Here we have 11 single layers, and for each one the electron affinity and ionisation energy were calculated with PBEsol+D3, using PySCF 2.15.1. Before any of this, the structures had been relaxed with a different method, PBE+D3(BJ).

```
crystal   electron affinity (eV)  ionisation energy (eV)
In3Se2S                      4.6                     6.2
BiSbI6                       4.0                     6.3
BiSb3Te6                     4.3                     5.1
In2SeS                       3.8                     5.7
InSe                         4.4                     6.0
BaSnF4                       1.3                     5.5
Sb2Te2Se                     4.3                     5.0
Sb2TeSe2                     4.6                     5.4
Bi3SbTe6                     4.4                     5.2
Sb2S2IBr                     4.0                     5.7
CdCl2                        4.2                     8.1
```

Of all the crystals here, the ionisation energy is highest for CdCl2 (8.1 eV) and lowest for Sb2Te2Se (5.0 eV). As far as this table goes, the electron affinity and the ionisation energy have no clear connection.